## Crystals that contain mercury: bulk modulus, Poisson's ratio, density and longitudinal speed of sound

Here we have 16 crystals that contain mercury, and for each one the table lists the bulk modulus, Poisson's ratio, density and longitudinal speed of sound, which we calculated with SevenNet-l3i5 in SevenNet 0.13.0.

```
crystal            structure  bulk modulus (GPa)  Poisson's ratio  density (g/cm³)  longitudinal speed of sound (km/s)
Cd5HgSe3S3              P3m1                  49             0.37            5.374                               3.564
CdHg4Te4Se               I-4                  35             0.35            7.009                               2.696
CoHgAsBr                P3m1                  27             0.38            7.256                               2.251
MgHg4Te4Se               I-4                  36             0.35            6.670                               2.792
Ba2MnHgO4             P4/mmm                  31             0.22            6.640                               2.995
KHgCl3      cubic perovskite                  27             0.35            3.772                               3.249
Hg5Te4Se               I-4m2                  35             0.35            7.410                               2.629
Cd2HgO3                   Cm                  82             0.42            7.477                               3.684
Lu4MgHgS8              F-43m                  65             0.34            5.780                               4.100
Cd2HgF6                P-3m1                  92             0.39            6.994                               4.184
MgZnHg3Te5                Cm                  36             0.33            6.322                               2.907
GaCuHg2S4               Aem2                  60             0.35            6.047                               3.757
GaHgSbTe                 R3m                  31             0.31            6.502                               2.748
La2HgSnO6                R-3                  85             0.41            7.310                               3.847
ZnHgTeSe                Pmm2                  42             0.34            6.546                               3.069
Hg5Te4S                  R3m                  35             0.35            7.345                               2.615
```

The 3 crystals that contain oxygen have a mean bulk modulus of 66 GPa, and the rest have one of 44 GPa. So bulk modulus and longitudinal speed of sound tend to rise together, and a higher bulk modulus generally means a higher longitudinal speed of sound. Against the trend, CdHg4Te4Se has a higher bulk modulus than KHgCl3, 35 GPa against 27 GPa, and a longitudinal speed of sound that is lower, 2.696 km/s against 3.249 km/s. Another case of the same kind is Hg5Te4Se next to Ba2MnHgO4. Here Hg5Te4Se sits at 35 GPa in bulk modulus and Ba2MnHgO4 at 31 GPa, so Hg5Te4Se is the one whose bulk modulus is higher. Even so, Hg5Te4Se has a longitudinal speed of sound of 2.629 km/s, which is lower than the 2.995 km/s of Ba2MnHgO4.